Each of the 8 sheets that contain sulfur below appears with its electron affinity, band gap and ionisation energy. The values come from calculations with vdW-DF-cx in SIESTA 5.4.2. The structures we use had previously been relaxed with a different method, PBE+D3(BJ).

```
crystal            form  electron affinity (eV)  band gap (eV)  ionisation energy (eV)
SnS2           5 layers                    5.36           1.25                    6.62
Ti2Sn3S10      2 layers                    5.69           0.73                    6.42
ZrHf3S8        2 layers                    5.28           1.00                    6.28
ZrHfS4         3 layers                    5.36           0.91                    6.27
HfS2           5 layers                    5.25           0.94                    6.19
WS2        single layer                    3.83           1.97                    5.80
In2SeS         2 layers                    4.55           1.22                    5.78
WMoS4          2 layers                    4.26           1.24                    5.49
```

- The electron affinity and the band gap mostly move in opposite directions in this table.
- One exception involves SnS2 and HfS2. Although SnS2 has the larger electron affinity, with 5.36 eV against 5.25 eV, its band gap of 1.25 eV is larger than that of HfS2, 0.94 eV.
- At the top of the range in band gap stands WS2 with 1.97 eV. At the bottom stands Ti2Sn3S10 with 0.73 eV.
- Averaged over the 3 crystals that contain hafnium, the band gap comes to 0.95 eV, compared with 1.28 eV for the rest.